Using VASP, we computed the maximum gap near the Fermi level and maximum atomic spin moment of 8 point defects in crystals that contain tin at the HSE06 level. The results are listed in the table. Prior to these calculations, the crystal structures were relaxed with r2SCAN.

| crystal | crystal structure | defect | max. gap near the Fermi level (eV) | max. spin moment of an atom (μB) |
|---|---|---|---|---|
| Cu2ZnSnS4 | I-4 | Ni-doped, cell of 40 atoms | 0.54 | 1.52 |
| Sn3N4 | Fd-3m | Sn vacancy (4-fold site), cell of 27 atoms | 0.59 | 0.61 |
| GeSn3O8 | Pmmm | Sn vacancy (site 1 of 3), cell of 23 atoms | 0.59 | 0.61 |
| SrSnO3 | Imma | 2.78% P | 1.69 | 0.36 |
| Sn2SeO3 | R-3m | As-doped, cell of 24 atoms | 0.86 | 0.33 |
| HfSn3S8 | R-3m | Sb-doped, cell of 48 atoms | 0.64 | 0.24 |
| SiGe2Sn3N8 | Pm | 6.25% S | 0.82 | 0.19 |
| SnPb3O6 | R-3 | 16.7% In | 1.40 | 0.12 |

A larger maximum atomic spin moment is, for most of the crystals, accompanied by a smaller maximum gap near the Fermi level. For SrSnO3 with 2.78% P and SiGe2Sn3N8 with 6.25% S the trend is reversed: SrSnO3 with 2.78% P has the larger maximum atomic spin moment of the two (0.36 μB against 0.19 μB), while its maximum gap near the Fermi level is larger (1.69 eV against 0.82 eV).